# Crystals that contain indium: calculated volume per atom and bulk modulus

We calculated volume per atom and bulk modulus for 8 crystals that contain indium. The method was PET-MAD-S 1.6+D3(BJ), and the program was UPET 0.3.1.

| crystal | structure | volume per atom (Å³) | bulk modulus (GPa) |
|---|---|---|---|
| Y2ScInN4 | C2/m | 13.15 | 174 |
| Sc2In2As3F3 | C2 | 21.59 | 47 |
| Ga6InAs7 | R3m | 23.24 | 63 |
| InS | Pnnm | 23.86 | 35 |
| GaInAs2 | Amm2 | 25.13 | 60 |
| In4TeS3 | Pm | 25.83 | 31 |
| In4Se3S | P3m1 | 28.50 | 30 |
| GaInSb2 | Cc | 31.39 | 46 |

For the bulk modulus, In4Se3S marks the low end of the table and Y2ScInN4 the high end. Crystals with a higher bulk modulus mostly have a smaller volume per atom. The tendency does not hold for GaInSb2 and In4TeS3. GaInSb2 has a higher bulk modulus (46 GPa vs. 31 GPa). Its volume per atom is nonetheless larger (31.39 Å³ vs. 25.83 Å³).